### Calculated minimum direct gap and volume per atom of crystals that contain fluorine

For 6 crystals that contain fluorine, minimum direct gap and volume per atom were calculated with PBE+rVV10L in VASP and are tabulated below.

```
crystal      structure  minimum direct gap (eV)  volume per atom (Å³)
CaHF      half-Heusler                    5.019                 13.50
CdHF      half-Heusler                    2.232                 12.82
LuSbN2F2         P-4m2                    0.420                 12.73
HgHF      half-Heusler                    1.291                 13.80
LuTaN2F2         P-4m2                    2.402                 11.95
ZnHF      half-Heusler                    1.990                 10.06
```

The largest minimum direct gap belongs to CaHF (5.019 eV), the smallest to LuSbN2F2 (0.420 eV). Sorting by the volume per atom gives no clear trend in the minimum direct gap.